Using GPAW 26.7.0, the minimum direct gaps of the 12 crystals that contain oxygen collected in this table were computed with HSE06@PBE. Prior to computing the properties, each structure was relaxed with r2SCAN. Unlike the other columns, the mean atomic mass comes from the formula alone, not from the calculations.

```
crystal                    mean atomic mass (u)  minimum direct gap (eV)
K3NaSe2O6 (P-3)                           32.85                    6.074
Nb2O5 (C2/m)                              37.97                    4.895
Zn2CdO3 (P3m1)                            48.53                    1.438
AgNbO3 (P4/mbm)                           49.75                    2.998
LuNbO4 (Cmmm)                             55.31                    4.398
K2TaBiO6 (Fm-3m)                          56.41                    2.454
Sn2O3 (P2_1/c)                            57.08                    2.236
CsHgAs3O6 (R3)                            59.48                    3.058
HfSnO4 (I4_1/a)                           60.20                    4.847
LuYTa2O8 (C2)                             62.81                    6.166
La4SeS3O4 (Cm)                            66.23                    2.810
HfPbO3 (cubic perovskite)                 86.74                    3.518
```

The smallest minimum direct gap is found for Zn2CdO3 (1.438 eV), the largest minimum direct gap for LuYTa2O8 (6.166 eV). No clear relation between the mean atomic mass and the minimum direct gap is apparent in this table.